The following table contains calculated values of the mean nearest-neighbour distances for 6 crystals that contain molybdenum. The calculations were carried out in VASP 6.6.1 with PBE+U. It should be noted that the mean atomic mass is taken from the formula rather than from the calculations.

```
crystal                    mean atomic mass (u)  mean nearest-neighbour distance (Å)
CaMoPb2O6 (Fm-3m)                         64.64                                2.168
Ba2CaMoO6 (Fm-3m)                         50.67                                2.190
WMoO6 (Amm2)                              46.97                                1.797
BaMoO3 (cubic perovskite)                 56.26                                2.208
W2MoO9 (Cmmm)                             50.64                                1.914
CsLiMoO4 (F-43m)                          42.83                                2.053
```

The mean nearest-neighbour distance ranges from 1.797 Å for WMoO6 to 2.208 Å for BaMoO3. A larger mean nearest-neighbour distance tends to go with a higher mean atomic mass in this table. This does not hold for Ba2CaMoO6 and CaMoPb2O6. The mean nearest-neighbour distance of Ba2CaMoO6 is larger (2.190 Å against 2.168 Å), but its mean atomic mass is lower (50.67 u against 64.64 u).